What follows is a table of maximum atomic spin moments for 9 crystals that contain selenium, computed with HSE06 in VASP 6.6.1. The crystal structures themselves had been relaxed beforehand with a different method, PBE+D3(BJ). Unlike the other columns, the mean atomic mass is simply worked out from the formula and is not a computed result.

| crystal | structure | mean atomic mass (u) | max. spin moment of an atom (μB) |
|---|---|---|---|
| Ti2VSe2S4 | P3m1 | 48 | 1.23 |
| V3WSe4S4 | P-6m2 | 65 | 1.23 |
| VSnSeS3 | P3m1 | 57 | 1.25 |
| ZrV2Se5S | P3m1 | 69 | 1.39 |
| VSn2Se3S3 | P3m1 | 69 | 1.43 |
| VSe2 | CdI2 type | 70 | 1.49 |
| VPt2Se6 | C2/m | 102 | 1.85 |
| VAgP2Se6 | C2 | 69 | 1.93 |
| MnBi2Te2Se2 | R-3m | 127 | 4.43 |

The 5 crystals that contain sulfur have a mean maximum atomic spin moment of 1.31 μB, the others one of 2.42 μB. The maximum atomic spin moment and the mean atomic mass mostly move together in this table, with a larger maximum atomic spin moment usually meaning a higher mean atomic mass. Compare VAgP2Se6 with VSe2: the maximum atomic spin moment is 1.93 μB for VAgP2Se6 and 1.49 μB for VSe2, so VAgP2Se6 has the larger maximum atomic spin moment. Even so, its mean atomic mass of 69 u is lower than the 70 u of VSe2.